Point defects in crystals that contain lithium and their calculated gap between filled and empty levels and change in volume per atom

Calculated values of the gap between filled and empty levels and change in volume per atom are reported for 6 point defects in crystals that contain lithium. The unnamed code was used throughout, with r2SCAN+D4 as the method.

| crystal | crystal structure | defect | gap between filled and empty levels (eV) | change in volume (%) |
|---|---|---|---|---|
| LiAlO2 | P4_12_12 | 6.25% Mg | 0.0 | 1.612 |
| Li2O | antifluorite | K-doped, cell of 48 atoms | 5.8 | 6.454 |
| LiC2O2 | C2/m | P-doped, cell of 50 atoms | 1.2 | 3.339 |
| Li4HN | I4_1/a | O-doped, cell of 60 atoms | 0.0 | -0.359 |
| LiAuS | Fddd | Zn-doped, cell of 24 atoms | 0.0 | -0.469 |
| LiO | P6_3/mmc | K-doped, cell of 32 atoms | 2.6 | 11.525 |

In most cases, the gap between filled and empty levels is larger where the change in volume per atom is larger. Contrary to this tendency, K-doped LiO has a larger change in volume per atom than K-doped Li2O (11.525 % against 6.454 %), while its gap between filled and empty levels is smaller (2.6 eV against 5.8 eV).